We calculated the net spin moment per atom and density of states near the Fermi level of 15 crystals that contain aluminium with PBE, using SIESTA, and collect the values below. Structures used here come from earlier relaxations with PBEsol. No calculation was needed for the mean atomic mass, which follows from the formula.

| crystal | net moment per atom (μB) | mean atomic mass (u) | DOS within 0.2 eV of the Fermi level (states/eV per atom) |
|---|---|---|---|
| Al3CoIr4 (P3m1) | 0.124 | 113.59 | 0.620 |
| Al5CoCuIrRu2 (Pm) | 0.020 | 65.17 | 0.312 |
| Al3Co2Ir (P4/mmm) | 0.050 | 65.17 | 0.377 |
| AlCoAg (P3m1) | 0.360 | 64.59 | 0.752 |
| AlRuBi2O6 (P4/mmm) | 0.093 | 64.20 | 0.362 |
| AlFeBi2O6 (Fm-3m) | 0.433 | 59.68 | 0.507 |
| Al2Co2Cu3 (R3m) | 0.388 | 51.78 | 0.715 |
| AlCo2Ni (C2/m) | 0.703 | 50.89 | 1.253 |
| Al3Co2Rh (P4/mmm) | 0.038 | 50.29 | 0.397 |
| Al3CoNiRh (P4mm) | 0.084 | 50.25 | 0.421 |
| La2AlRuO6 (I4/m) | 0.100 | 50.19 | 0.429 |
| MnAl2Co (P4/mmm) | 0.525 | 41.96 | 0.446 |
| Al3Co2 (R-3m) | 0.233 | 39.76 | 0.679 |
| Al2Co (P-3m1) | 0.155 | 37.63 | 0.583 |
| VAlO3 (R-3) | 0.400 | 25.18 | 0.516 |

The table shows a tendency for the density of states near the Fermi level to rise along with the net spin moment per atom. An exception appears between MnAl2Co (net spin moment per atom 0.525 μB, density of states near the Fermi level 0.446 states/eV per atom) and Al3Co2 (net spin moment per atom 0.233 μB, density of states near the Fermi level 0.679 states/eV per atom). The net spin moment per atom is larger for MnAl2Co, but its density of states near the Fermi level is lower.

The comparison of AlFeBi2O6 with Al3CoIr4 gives one more exception. With 0.433 μB, the net spin moment per atom of AlFeBi2O6 is larger than the 0.124 μB of Al3CoIr4, but the density of states near the Fermi level of AlFeBi2O6 is lower, 0.507 states/eV per atom against 0.620 states/eV per atom. Crystals that contain iridium (3 in the table) reach a mean net spin moment per atom of 0.065 μB, compared with 0.293 μB for the rest. At the top of the net spin moment per atom range stands AlCo2Ni with 0.703 μB. At the bottom stands Al5CoCuIrRu2 with 0.020 μB.